### A table of density and shear modulus for crystals of space group Fm-3m

The table below lists the density and shear modulus of 8 crystals of space group Fm-3m, all calculated with PET-MAD-S 1.6 in UPET.

| crystal | density (g/cm³) | shear modulus (GPa) |
|---|---|---|
| Li3Mg | 0.895 | 6.3 |
| K2PtCl6 | 3.423 | 8.5 |
| Cs2SnPbCl6 | 3.764 | 9.6 |
| Cs2CdPbF6 | 5.803 | 21.7 |
| RbKCd2F6 | 4.541 | 26.0 |
| Ba2CaMoO6 | 5.711 | 66.3 |
| TaW3 | 18.574 | 107.6 |
| YSc6AlN8 | 4.567 | 154.6 |

As a rule of thumb, the density tends to be higher where the shear modulus is higher. There are exceptions. Not every crystal fits, though. YSc6AlN8 has a higher shear modulus than Cs2CdPbF6 (154.6 GPa against 21.7 GPa), yet a lower density (4.567 g/cm³ against 5.803 g/cm³). Of all the crystals in the table, TaW3 has the highest density at 18.574 g/cm³, while Li3Mg has the lowest density at 0.895 g/cm³. Calculations of this kind do not tell us whether all of these crystals can actually be made. Some of them exist only on paper.